Films that contain aluminium: surface energy and ionisation energy

For 11 films that contain aluminium, the surface energy and ionisation energy were calculated with PBEsol in GPAW and collected in the table below.

\begin{tabular}{lrrrr}
\hline
crystal & crystal structure & film & surface energy (J/m²) & ionisation energy (eV) \\
\hline
AlHO2(001) & Pa-3 & 11.9 Å & 0.977 & 7.03 \\
AlB2N3(010) & Cc & 4.0 Å & 2.634 & 5.89 \\
Al3AsP2(100) & Imm2 & 5.9 Å & 0.984 & 5.51 \\
Al6SbAs5(10-10) & P31m & 6.1 Å & 0.745 & 5.28 \\
Al2BSbAs2(100) & Imm2 & 7.8 Å & 0.811 & 5.27 \\
AlGa2BAs4(11-20) & P3m1 & 7.7 Å & 0.464 & 5.16 \\
AlInAs2(11-20) & R3m & 10.4 Å & 0.645 & 5.13 \\
Al2BiAs(11-20) & R3m & 4.2 Å & 0.453 & 5.13 \\
AlIn2As3(11-20) & P3m1 & 6.3 Å & 0.640 & 5.11 \\
Al3Sb2As(11-20) & P3m1 & 8.5 Å & 0.620 & 5.02 \\
AlIn2Sb3(100) & I-4m2 & 9.1 Å & 0.501 & 4.67 \\
\hline
\end{tabular}

A higher surface energy mostly went together with a higher ionisation energy. An exception was AlIn2As3(11-20): its surface energy of 0.640 J/m² was higher than the 0.464 J/m² of AlGa2BAs4(11-20), yet its ionisation energy, 5.11 eV, was lower than that of AlGa2BAs4(11-20), 5.16 eV.